None of the numbers below were measured. The longitudinal speed of sound, Young's modulus and formation energy of these 12 crystals of space group Pm-3m were calculated with MACE-MPA-0 in MACE 0.3.16.

```
crystal  longitudinal speed of sound (km/s)  Young's modulus (GPa)  formation energy (eV/atom)
MgPb3S4                               3.713                  65.86                     −0.6422
Y3ScO                                 5.231                 109.20                     −1.1857
La3AlN                                4.340                  88.14                     −0.7929
Zn3CdO4                               5.700                 141.94                     −1.2778
Sr3SnO                                4.461                  87.44                     −1.5655
MgCu3O4                               6.131                 121.83                     −1.1422
Y3MgO                                 5.356                 105.35                     −1.2587
MgNi3C                                6.375                 181.85                     −0.1591
Yb3SnO                                3.784                 129.58                     −1.8444
Cd4Se3S                               3.877                  71.94                     −0.4879
Na3IO                                 4.608                  63.04                     −1.3682
HfCr3N4                               6.367                 228.83                     −0.7498
```

Of all the crystals here, MgNi3C has the highest formation energy (−0.1591 eV/atom) and Yb3SnO the lowest (−1.8444 eV/atom). Whatever the longitudinal speed of sound, the formation energy seems to go its own way in this table.

Averaged over the 7 crystals that contain oxygen, the formation energy is −1.3775 eV/atom. Averaged over all the others, it is −0.5664 eV/atom. A similar longitudinal speed of sound does not guarantee a similar formation energy. MgPb3S4 and Yb3SnO are close in longitudinal speed of sound (3.713 km/s and 3.784 km/s) yet differ clearly in formation energy (−0.6422 eV/atom and −1.8444 eV/atom).